### Computed band gaps for a set of crystals that contain selenium

We begin with a table of 13 crystals that contain selenium and their band gaps. The values come from calculations with BLYP, carried out in SIESTA. The crystal structures were relaxed beforehand with PBE, a different method from the one used for these values. We should keep in mind that the mean atomic mass is taken from the formula. It is not a calculated result.

<table>
<tr><th>crystal</th><th>structure</th><th>band gap (eV)</th><th>mean atomic mass (u)</th></tr>
<tr><td>Pb4TeSeS2</td><td>R3m</td><td>0.705</td><td>137</td></tr>
<tr><td>Pb6SeS5</td><td>P2/m</td><td>0.609</td><td>124</td></tr>
<tr><td>Sn2Pb3Se3S2</td><td>R-3m</td><td>0.278</td><td>116</td></tr>
<tr><td>LaSe</td><td>rock salt</td><td>0.000</td><td>109</td></tr>
<tr><td>CdPbSeS</td><td>R3m</td><td>1.323</td><td>108</td></tr>
<tr><td>KLaHf2Se6</td><td>P4/mmm</td><td>0.211</td><td>101</td></tr>
<tr><td>Cd2HgSeS2</td><td>P3m1</td><td>0.265</td><td>95</td></tr>
<tr><td>ScSnSe2I</td><td>I-4m2</td><td>0.798</td><td>90</td></tr>
<tr><td>Sc2GeTe3Se</td><td>Imm2</td><td>0.370</td><td>89</td></tr>
<tr><td>KLaRu2Se6</td><td>P4/mmm</td><td>0.000</td><td>85</td></tr>
<tr><td>KLaNb2Se6</td><td>P4/mmm</td><td>0.000</td><td>84</td></tr>
<tr><td>CrSe</td><td>NiAs type</td><td>0.000</td><td>65</td></tr>
<tr><td>MgZn4Se4S</td><td>R3m</td><td>1.494</td><td>63</td></tr>
</table>

If we take the 4 crystals that contain lanthanum, their mean band gap is 0.053 eV. For the remaining crystals it is 0.649 eV. The band gap and the mean atomic mass seem to vary independently of each other in this table.

The calculations describe each crystal as if it existed, but they do not show that it can be made, and some of these crystals exist only on paper.